**Results for crystals of space group I-4, transverse speed of sound and elastic constant C33**

This table covers 20 crystals of space group I-4. For each, the transverse speed of sound and elastic constant C33 were computed with SevenNet-0. SevenNet 0.13.0 was used.

| crystal | transverse speed of sound (km/s) | C33 (GPa) |
|---|---|---|
| Cu2SnPbTe4 | 1.0 | 42.5 |
| NiCu2PbS4 | 1.4 | 63.2 |
| MgGa2Te4 | 1.5 | 33.7 |
| Ga2CuAgSe4 | 1.8 | 64.7 |
| AlGaCdSe4 | 1.8 | 43.3 |
| In5As4P | 1.9 | 64.1 |
| Ca2WTeO8 | 2.0 | 102.5 |
| MgGa2Se4 | 2.0 | 51.7 |
| ZnAlGaSe4 | 2.1 | 55.9 |
| MgAlGaSe4 | 2.1 | 51.1 |
| SnSiO4 | 2.2 | 39.5 |
| AlGaCdS4 | 2.4 | 54.2 |
| Zn4SiGeO8 | 2.9 | 163.2 |
| YTaSiGeO8 | 3.0 | 240.2 |
| LuYV2O8 | 3.0 | 203.2 |
| YTaGe2O8 | 3.2 | 247.5 |
| Al5As4P | 3.3 | 110.2 |
| ZrHfGe2O8 | 3.4 | 296.3 |
| Si9C | 4.0 | 131.9 |
| Si9Ge | 4.2 | 139.5 |

Of all entries, the elastic constant C33 of ZrHfGe2O8 is highest (296.3 GPa). That of MgGa2Te4 is lowest (33.7 GPa). On the whole, the elastic constant C33 is higher in crystals whose transverse speed of sound is higher. The trend is not without exceptions. SnSiO4 is an exception. Its transverse speed of sound is higher than that of NiCu2PbS4 (2.2 km/s against 1.4 km/s). Yet its elastic constant C33, 39.5 GPa, is lower than that of NiCu2PbS4, 63.2 GPa.